For each of 11 single layers that contain selenium, we calculated the mean nearest-neighbour distance and density of states near the Fermi level with PBE, using CP2K.

```
crystal      mean nearest-neighbour distance (Å)  DOS within 0.2 eV of the Fermi level (states/eV per atom)
WTeSe6                                     2.497                                                        0.6
NbWSe4                                     2.562                                                        0.6
GaAuTeSe                                   2.569                                                        0.6
WSnSe4                                     2.588                                                        0.4
NbSn2Se5S                                  2.626                                                        0.2
WTeSe                                      2.635                                                        0.3
TaSbSe4                                    2.635                                                        0.2
TiTeSe                                     2.639                                                        0.4
NbMoTe2Se2                                 2.656                                                        0.5
Ta2Te3Se                                   2.707                                                        0.7
HfSn2Te4SeS                                2.773                                                        0.3
```

The mean nearest-neighbour distance ranges from 2.497 Å for WTeSe6 to 2.773 Å for HfSn2Te4SeS. Knowing the density of states near the Fermi level of a crystal in this set tells us little about its mean nearest-neighbour distance.